# Crystals of space group Pm-3m compared by formation energy, bulk modulus, density and mean nearest-neighbour distance

Calculations with PBE in VASP 6.6.1 provided the formation energy, bulk modulus, density and mean nearest-neighbour distance of 17 crystals of space group Pm-3m, which are summarized in the table below.

```json
[
  {"crystal": "Ca3GeN", "formation energy (eV/atom)": -0.7367, "bulk modulus (GPa)": 55.6, "density (g/cm³)": 3.06, "mean nearest-neighbour distance (Å)": 2.611},
  {"crystal": "BaB6", "formation energy (eV/atom)": -0.4087, "bulk modulus (GPa)": 144.8, "density (g/cm³)": 4.29, "mean nearest-neighbour distance (Å)": 1.956},
  {"crystal": "TaNb3N4", "formation energy (eV/atom)": -0.9693, "bulk modulus (GPa)": 315.7, "density (g/cm³)": 9.93, "mean nearest-neighbour distance (Å)": 2.209},
  {"crystal": "SrB6", "formation energy (eV/atom)": -0.4502, "bulk modulus (GPa)": 147.4, "density (g/cm³)": 3.42, "mean nearest-neighbour distance (Å)": 1.903},
  {"crystal": "Na3LiBr4", "formation energy (eV/atom)": -1.6205, "bulk modulus (GPa)": 20.7, "density (g/cm³)": 3.15, "mean nearest-neighbour distance (Å)": 2.964},
  {"crystal": "SnPb3SeS3", "formation energy (eV/atom)": -0.4879, "bulk modulus (GPa)": 51.3, "density (g/cm³)": 6.92, "mean nearest-neighbour distance (Å)": 3.016},
  {"crystal": "Na4Br3Cl", "formation energy (eV/atom)": -1.6871, "bulk modulus (GPa)": 20.9, "density (g/cm³)": 2.90, "mean nearest-neighbour distance (Å)": 2.973},
  {"crystal": "La3InSi", "formation energy (eV/atom)": -0.2595, "bulk modulus (GPa)": 37.2, "density (g/cm³)": 5.02, "mean nearest-neighbour distance (Å)": 3.085},
  {"crystal": "Ta4SiC3", "formation energy (eV/atom)": -0.1245, "bulk modulus (GPa)": 260.3, "density (g/cm³)": 12.90, "mean nearest-neighbour distance (Å)": 2.332},
  {"crystal": "MgCd3O4", "formation energy (eV/atom)": -1.3522, "bulk modulus (GPa)": 129.1, "density (g/cm³)": 6.84, "mean nearest-neighbour distance (Å)": 2.346},
  {"crystal": "HgRu3C", "formation energy (eV/atom)": 0.3828, "bulk modulus (GPa)": 231.0, "density (g/cm³)": 12.38, "mean nearest-neighbour distance (Å)": 2.223},
  {"crystal": "Ni4N", "formation energy (eV/atom)": 0.0895, "bulk modulus (GPa)": 204.5, "density (g/cm³)": 7.96, "mean nearest-neighbour distance (Å)": 2.020},
  {"crystal": "SrCa3S", "formation energy (eV/atom)": -0.6956, "bulk modulus (GPa)": 25.5, "density (g/cm³)": 2.13, "mean nearest-neighbour distance (Å)": 3.099},
  {"crystal": "Ca3GeP", "formation energy (eV/atom)": -0.5901, "bulk modulus (GPa)": 35.6, "density (g/cm³)": 2.38, "mean nearest-neighbour distance (Å)": 2.918},
  {"crystal": "Ca3GeS", "formation energy (eV/atom)": -0.9360, "bulk modulus (GPa)": 38.6, "density (g/cm³)": 2.57, "mean nearest-neighbour distance (Å)": 2.848},
  {"crystal": "Cd3PbSe4", "formation energy (eV/atom)": -0.4651, "bulk modulus (GPa)": 55.1, "density (g/cm³)": 7.07, "mean nearest-neighbour distance (Å)": 2.935},
  {"crystal": "Na4BrF3", "formation energy (eV/atom)": -2.2632, "bulk modulus (GPa)": 31.1, "density (g/cm³)": 2.69, "mean nearest-neighbour distance (Å)": 2.605}
]
```

The bulk modulus ranges from 20.7 GPa for Na3LiBr4 to 315.7 GPa for TaNb3N4. When the crystals are compared pairwise, the one with the larger mean nearest-neighbour distance mostly has the lower bulk modulus. Against this trend, SnPb3SeS3 has a larger mean nearest-neighbour distance than Na4BrF3 (3.016 Å versus 2.605 Å), and still the bulk modulus of SnPb3SeS3 is higher: 51.3 GPa against 31.1 GPa. A further exception appears for Ta4SiC3 and BaB6. Here Ta4SiC3 has a larger mean nearest-neighbour distance, 2.332 Å compared with 1.956 Å, but a bulk modulus that is higher, 260.3 GPa compared with 144.8 GPa. Among the entries, 3 contain nitrogen. Their mean bulk modulus is 191.9 GPa, compared with 87.8 GPa for the rest.